The table we put together listed the minimum direct gap, layer spacing and electron affinity of 11 sheets that contain sulfur, all calculated with LDA in GPAW.

```
crystal                    form  minimum direct gap (eV)  layer spacing (Å)  electron affinity (eV)
Al2SeS                 4 layers                    2.344              7.912                    4.40
WS2       turned 180°, S over S                    1.996              6.746                    4.08
GaS                    4 layers                    1.903              7.676                    4.26
WSeS                   4 layers                    1.795              6.207                    3.88
MoS2                   4 layers                    1.781              6.032                    4.61
HfS2                   3 layers                    1.732              5.681                    5.51
SnS2                   4 layers                    1.569              5.702                    5.44
ZrS2        parallel, S over Zr                    1.525              5.838                    5.69
HfSeS     turned 180°, S over S                    1.389              5.959                    5.34
PtS2                   4 layers                    0.896              4.559                    5.11
Ge2Sb2S5               2 layers                    0.248             15.101                    5.10
```

- Looking down the layer spacing column, Ge2Sb2S5 came out on top with 15.101 Å, while PtS2 was at the other end with 4.559 Å.
- Crystals whose electron affinity was larger usually had a layer spacing that was smaller, with some exceptions.
- Take Ge2Sb2S5 and WSeS. Ge2Sb2S5 had a larger electron affinity (5.10 eV vs. 3.88 eV) but a larger layer spacing (15.101 Å vs. 6.207 Å), which went against the trend.
- The electron affinity alone did not settle the layer spacing. PtS2 at 5.11 eV and Ge2Sb2S5 at 5.10 eV were close in electron affinity, yet their layer spacings were 4.559 Å and 15.101 Å.